**Distance to the site's neighbours and change in volume per atom for a set of zinc-doped crystals**

For 6 zinc-doped crystals, the table gives the distance to the site's neighbours and change in volume per atom. The calculations used PBE+D3(BJ) as implemented in the unnamed plane-wave code.

```
crystal  crystal structure                      defect  mean distance to neighbours (Å)  change in volume (%)
As                    Cmce  Zn-doped, cell of 24 atoms                            2.445                 -0.32
Al4Se3S               P3m1  Zn-doped, cell of 32 atoms                            2.459                 -1.29
InSe              P6_3/mmc  Zn-doped, cell of 32 atoms                            2.522                 -1.58
AuSe                  C2/m  Zn-doped, cell of 32 atoms                            2.528                 -1.61
AgSbI4                P3m1  Zn-doped, cell of 24 atoms                            2.927                 -1.66
InTe              P6_3/mmc  Zn-doped, cell of 32 atoms                            2.658                 -1.77
```

Of all entries, Zn-doped As has the largest change in volume per atom (-0.32 %). Zn-doped InTe has the smallest (-1.77 %). In general, a larger change in volume per atom goes with a smaller distance to the site's neighbours, with some exceptions. Compare Zn-doped AgSbI4 and Zn-doped InTe. The change in volume per atom is -1.66 % for Zn-doped AgSbI4 and -1.77 % for Zn-doped InTe. The distance to the site's neighbours of Zn-doped AgSbI4, 2.927 Å, is nevertheless larger than that of Zn-doped InTe, 2.658 Å.